Minimum direct gap, ionisation energy and electron affinity across films with (100) faces

What we had here were 11 films with (100) faces, and for each of them we calculated the minimum direct gap, ionisation energy and electron affinity with PBE, using VASP.

```
crystal            crystal structure              film  minimum direct gap (eV)  ionisation energy (eV)  electron affinity (eV)
ZrTiO4(100)                    I-4m2             7.8 Å                    3.183                   6.798                    3.87
Mg2SnO4(100)                    Pbam             5.2 Å                    2.135                   6.598                    4.60
Li3PS4(100)                    I-42m             5.6 Å                    2.688                   5.719                    3.04
Al2GaAs3(100)                  I-4m2             8.1 Å                    1.518                   5.228                    4.10
AlIn2SbAs2(100)                 Imm2             4.4 Å                    1.291                   5.099                    3.81
Si(100)                         C2/m  10.4 Å, H-capped                    1.185                   4.878                    3.72
Al2In3Sb3As2(100)               Imm2             6.7 Å                    0.570                   4.715                    4.56
SiGe5(100)                      Imm2   6.1 Å, H-capped                    1.493                   4.681                    3.42
YAl3N4(100)                     C2/m            14.8 Å                    1.180                   3.675                    2.50
LaCuTeO(100)                  P4/nmm             6.3 Å                    0.846                   3.049                    2.21
YScN2(100)                    P4/nmm            10.1 Å                    0.743                   3.014                    2.43
```

For ionisation energy, the range ran from 3.014 eV for YScN2(100) up to 6.798 eV for ZrTiO4(100). There was a rough trend: a higher ionisation energy tended to come with a larger minimum direct gap. One exception was Si(100) against SiGe5(100). Si(100) had the higher ionisation energy (4.878 eV against 4.681 eV), yet its minimum direct gap was smaller, 1.185 eV against 1.493 eV. We saw the same thing again with Al2In3Sb3As2(100) and YAl3N4(100). Of the two, Al2In3Sb3As2(100) had the higher ionisation energy (4.715 eV versus 3.675 eV), and still it had the smaller minimum direct gap, 0.570 eV versus 1.180 eV.